**A table of lattice parameter b, bulk modulus, lattice parameter a and density for crystals of space group P2/m that contain oxygen**

Here are the lattice parameter b, bulk modulus, lattice parameter a and density I calculated for 16 crystals of space group P2/m that contain oxygen, using SevenNet-0 as implemented in SevenNet 0.13.0.

```
crystal,b (Å),bulk modulus (GPa),a (Å),density (g/cm³)
La4SeSO4,4.09,88.44,7.051,5.942
Ca3Cu2HgO6,4.09,103.69,5.124,5.747
LaScO3,3.76,105.15,6.031,5.370
Li2VGaO4,2.95,106.33,5.208,4.383
ScInO3,3.47,130.45,5.802,5.629
AlInCu2O4,3.10,142.44,5.499,5.648
Mg3HgO4,3.13,146.32,5.480,6.294
Mg3CdO4,3.11,146.72,5.414,4.809
Mg3ZnO4,3.03,147.69,5.233,4.295
Nb3VO8,3.10,148.11,4.855,5.154
NbV3O8,3.06,166.86,4.638,4.705
TaNb3O8,2.93,198.25,4.998,6.662
ZrNb3O8,3.08,203.29,4.972,5.467
HfTiO,3.09,224.47,5.026,9.818
Hf2SiGeO8,3.03,227.14,4.612,7.546
TiIr3O8,3.13,241.39,4.581,9.457
```

- The bulk modulus ranges from 88.44 GPa for La4SeSO4 up to 241.39 GPa for TiIr3O8.
- The bulk modulus tends to move opposite to the lattice parameter a, in the sense that crystals whose lattice parameter a is larger mostly have a lower bulk modulus.
- Not every pair fits, though. AlInCu2O4 has a lattice parameter a of 5.499 Å and Ca3Cu2HgO6 one of 5.124 Å, so AlInCu2O4 is the one with the larger lattice parameter a, and still its bulk modulus of 142.44 GPa is higher than the 103.69 GPa of Ca3Cu2HgO6.
- NbV3O8 and TiIr3O8 have nearly the same lattice parameter a, 4.638 Å and 4.581 Å, yet their bulk moduli differ clearly, at 166.86 GPa and 241.39 GPa.